Calculated density and volume per atom of crystals that contain rhodium

Here are the density and volume per atom of 10 crystals that contain rhodium, as obtained from vdW-DF-cx calculations with SIESTA 5.4.2.

\begin{tabular}{lrr}
\hline
crystal & density (g/cm³) & volume per atom (Å³) \\
\hline
NbRh3 (Cu3Au type) & 11.6 & 14.371 \\
NaTl2RhF6 (Fm-3m) & 7.0 & 15.327 \\
TaRh3 (Cu3Au type) & 14.1 & 14.380 \\
LiGa2Rh (Heusler) & 7.5 & 13.874 \\
K2NaRhF6 (Fm-3m) & 3.6 & 14.777 \\
NbRhSi (half-Heusler) & 7.3 & 16.904 \\
NbRhPb (half-Heusler) & 11.0 & 20.342 \\
LiAl2Rh (Heusler) & 4.9 & 13.763 \\
CuRhO2 (R-3m) & 7.0 & 11.694 \\
Li2InRh (F-43m) & 6.2 & 15.623 \\
\hline
\end{tabular}

There is no clear trend between the volume per atom and the density here. Mean atomic mass in u divided by volume per atom in Å³, times 1.6605, gives the density in g/cm³. Averaged over the 3 entries that contain niobium, the volume per atom is 17.206 Å³. The remaining crystals average 14.205 Å³. The volume per atom ranges from 11.694 Å³ for CuRhO2 up to 20.342 Å³ for NbRhPb.